### Results for crystals that contain titanium: effective hole mass, effective electron mass and band gap

The values in this table were calculated, not taken from elsewhere: effective hole mass, effective electron mass and band gap for 7 crystals that contain titanium, from AM05 runs in SIESTA. I used structures that had been relaxed beforehand with PBEsol. The mean atomic mass was not a result of the calculations but followed from the formula.

| crystal | structure | mean atomic mass (u) | hole mass (mₑ) | electron mass (mₑ) | band gap (eV) |
|---|---|---|---|---|---|
| Ca3ZrTi2O9 | P-3m1 | 30.08 | 1.30 | 0.59 | 2.2 |
| TiMnO3 | R-3 | 30.16 | 2.27 | 2.29 | 1.2 |
| KYTi2O6 | I-42m | 31.97 | 1.06 | 1.12 | 2.1 |
| Sr3ZrTi2O9 | P-3m1 | 39.59 | 1.17 | 0.56 | 2.2 |
| Ba2CaTi3O9 | Cmmm | 40.16 | 1.11 | 0.54 | 1.8 |
| Sr3Zr2TiO9 | Cmmm | 42.48 | 1.37 | 0.61 | 2.5 |
| Ba3ZrTi2O9 | P-3m1 | 49.53 | 1.13 | 0.57 | 2.1 |

There was no clear trend between the effective hole mass and the band gap in this set. Whether all of these crystals can be made was not something the calculations could show, and a few exist only on paper.